Here we collect 10 crystals of two elements and their shear modulus and band gap. Every value was calculated with TPSS, using VASP.

| crystal | structure | shear modulus (GPa) | band gap (eV) |
|---|---|---|---|
| MgO | rock salt | 125.8 | 4.70 |
| MgO | P6_3/mmc | 61.4 | 3.37 |
| AlAs | wurtzite | 39.7 | 1.85 |
| AlAs | zinc blende | 40.9 | 1.54 |
| AlSb | zinc blende | 29.6 | 1.32 |
| AlSb | wurtzite | 29.0 | 1.13 |
| CdSe | zinc blende | 14.8 | 0.71 |
| InP | zinc blende | 30.8 | 0.59 |
| InAs | zinc blende | 24.9 | 0.00 |
| SnSe | rock salt | 28.9 | 0.00 |

There is a rough trend that the band gap is larger where the shear modulus is higher. InP and AlSb (wurtzite) go the other way. Although the shear modulus of InP (30.8 GPa) is higher than that of AlSb (wurtzite) (29.0 GPa), the band gap of InP (0.59 eV) is smaller than that of AlSb (wurtzite) (1.13 eV). SnSe and CdSe are a further case. With a shear modulus of 28.9 GPa against 14.8 GPa, SnSe has the higher shear modulus, and still its band gap is smaller: 0.00 eV for SnSe, 0.71 eV for CdSe. The shear modulus ranges from 14.8 GPa for CdSe up to 125.8 GPa for MgO (rock salt).